### Films that contain tin and their electron affinity and band gap

The table lists the electron affinity and band gap of 11 films that contain tin. All values were calculated with TPSS in VASP. Before these calculations, the structures were relaxed with PBEsol.

```json
[
  {"crystal": "Mg2SiSnN4(100)", "crystal structure": "I-4", "film": "11.8 Å", "electron affinity (eV)": 4.968, "band gap (eV)": 0.2},
  {"crystal": "GeSnTeSe(110)", "crystal structure": "P4mm", "film": "8.9 Å", "electron affinity (eV)": 3.862, "band gap (eV)": 0.5},
  {"crystal": "Ge4SnTe4Se(11-20)", "crystal structure": "R3m", "film": "4.2 Å", "electron affinity (eV)": 3.876, "band gap (eV)": 0.6},
  {"crystal": "SnSiO4(100)", "crystal structure": "Pmn2_1", "film": "8.9 Å", "electron affinity (eV)": 5.678, "band gap (eV)": 0.7},
  {"crystal": "SiSn(0001)", "crystal structure": "P6_3/mmc", "film": "6.9 Å, H-capped", "electron affinity (eV)": 3.941, "band gap (eV)": 0.8},
  {"crystal": "GeSnO4(100)", "crystal structure": "Cmmm", "film": "12.9 Å", "electron affinity (eV)": 7.099, "band gap (eV)": 0.9},
  {"crystal": "SnPbSeS(11-20)", "crystal structure": "R3m", "film": "8.4 Å", "electron affinity (eV)": 3.420, "band gap (eV)": 1.0},
  {"crystal": "BaSn2PbS4(010)", "crystal structure": "–", "film": "12 Å, Pb at the surface", "electron affinity (eV)": 3.015, "band gap (eV)": 1.9},
  {"crystal": "BaSnS2(010)", "crystal structure": "–", "film": "12 Å, Ba at the surface", "electron affinity (eV)": 1.798, "band gap (eV)": 1.9},
  {"crystal": "BaSnPbO4(001)", "crystal structure": "–", "film": "13 Å, Pb at the surface", "electron affinity (eV)": 2.670, "band gap (eV)": 2.4},
  {"crystal": "Ba2SnO4(001)", "crystal structure": "–", "film": "13 Å, Ba at the surface", "electron affinity (eV)": 1.095, "band gap (eV)": 2.6}
]
```

The largest value of the electron affinity is 7.099 eV, for GeSnO4(100). The smallest is 1.095 eV, for Ba2SnO4(001). Crystals with a larger band gap mostly have a smaller electron affinity. One exception is GeSnO4(100). It has a larger band gap than GeSnTeSe(110) (0.9 eV against 0.5 eV), but a larger electron affinity (7.099 eV against 3.862 eV). Mean electron affinity of the 4 crystals that contain barium: 2.144 eV. Mean electron affinity of the others: 4.692 eV.